Crystals of space group P6/mmm that contain palladium: density and lattice parameter a

For 6 crystals of space group P6/mmm that contain palladium we calculated the density and lattice parameter a with PET-MAD-S 1.6 in UPET 0.3.1, and the results are gathered in the table below.

| crystal | density (g/cm³) | a (Å) |
|---|---|---|
| Li2Pd | 4.880 | 4.197 |
| La2Al3Ga3Pd4 | 7.474 | 5.503 |
| PdSn | 9.016 | 5.672 |
| SrPd5 | 9.247 | 5.415 |
| BaPd5 | 9.616 | 5.519 |
| LaPd5 | 10.048 | 5.344 |

No clear trend links the lattice parameter a to the density in the data shown here.